### Calculated density and volume per atom of crystals that contain oxygen

The table below lists the density and volume per atom of 10 crystals that contain oxygen, calculated with PET-MAD-S 1.6 in UPET. As a quantity determined by the formula, the mean atomic mass is not among the calculated results.

```
crystal	structure	mean atomic mass (u)	density (g/cm³)	volume per atom (Å³)
YBiO3	P3m1	69.2	7.96	14.4
GeSn3O8	I-42m	46.4	7.09	10.9
BaNbO3	cubic perovskite	55.6	6.69	13.8
Zr2N2O	Pnma	45.3	6.69	11.2
TaSbO5	Amm2	54.7	6.62	13.7
Y3TaO7	C222_1	50.9	6.36	13.3
SnSiO4	C222_1	35.1	3.57	16.3
ZrSiGeO6	P2	32.0	2.93	18.1
Si2GeO6	C222	25.0	2.86	14.5
SiO2	P2_1	20.0	2.24	14.8
```

At 18.1 Å³, ZrSiGeO6 has the largest volume per atom in the table, and GeSn3O8, at 10.9 Å³, has the smallest. Across the table, the density is usually lower where the volume per atom is larger.

Compared with Y3TaO7, YBiO3 has a larger volume per atom (14.4 Å³ versus 13.3 Å³) but a higher density (7.96 g/cm³ versus 6.36 g/cm³), contrary to the general pattern. The higher density of YBiO3 compared with Y3TaO7 comes entirely from atomic mass. Its atoms average 69.2 u, those of Y3TaO7 50.9 u, and this more than makes up for the larger volume per atom of YBiO3. In the case of SnSiO4 and Si2GeO6, too, the expected relation does not hold. The volume per atom of SnSiO4 is larger (16.3 Å³ versus 14.5 Å³ for Si2GeO6), but the density of SnSiO4 is higher (3.57 g/cm³ versus 2.86 g/cm³). Mean atomic mass explains why SnSiO4 is denser than Si2GeO6 even with a larger volume per atom. The average is 35.1 u for SnSiO4 and 25.0 u for Si2GeO6. A similar volume per atom, 14.4 Å³ for YBiO3 and 14.5 Å³ for Si2GeO6, does not imply a similar density here, since the values are 7.96 g/cm³ and 2.86 g/cm³.